# Calculated change in volume per atom and maximum gap near the Fermi level of point defects in crystals that contain oxygen

The table below lists the change in volume per atom and maximum gap near the Fermi level of 15 point defects in crystals that contain oxygen, all of which were calculated with PBEsol in VASP 6.6.1.

| crystal | crystal structure | defect | change in volume (%) | max. gap near the Fermi level (eV) |
|---|---|---|---|---|
| GeSn3O8 | P2/m | Bi-doped, cell of 24 atoms | 3.28 | 0.40 |
| MgCdSn2O6 | R3 | 16.7% N | 1.99 | 0.70 |
| MgCuO2 | P2_1/m | Ag-doped, cell of 32 atoms | 1.66 | 0.89 |
| MgZnO2 | P3m1 | 11.1% Ga | 0.78 | 0.94 |
| MgZnSnO4 | Imma | Bi-doped, cell of 28 atoms | 2.36 | 0.96 |
| Sc2SO2 | P6_3/mmc | Sn-doped, cell of 30 atoms | 1.69 | 1.01 |
| LuVO4 | I4_1/a | 12.5% Se | 14.60 | 1.12 |
| SiGe2SnO8 | C2/m | 4.17% Cl | 5.90 | 1.53 |
| In2Si2O7 | C2/m | Sb-doped, cell of 33 atoms | 2.69 | 1.70 |
| Ba2ZrHfO6 | P4/mmm | 16.7% N | 1.93 | 2.01 |
| ScInSi2O7 | C2 | 14.3% N | 1.84 | 2.04 |
| AlInO3 | R32 | Ge-doped, cell of 40 atoms | -0.67 | 2.19 |
| Si2GeSnO8 | Immm | 25% Al | 1.81 | 2.54 |
| Zn2Al3GaO8 | R-3m | N-doped, cell of 28 atoms | 0.47 | 2.58 |
| Si3GeO8 | Pmmm | In-doped, cell of 48 atoms | 3.72 | 3.48 |

Of all the crystals listed, In-doped Si3GeO8 shows the largest maximum gap near the Fermi level (3.48 eV) and Bi-doped GeSn3O8 the smallest (0.40 eV). Comparing the maximum gap near the Fermi level with the change in volume per atom, we find no consistent pattern in these data. Averaged over the 4 crystals that contain magnesium, the maximum gap near the Fermi level comes to 0.87 eV, compared with 1.87 eV for the others.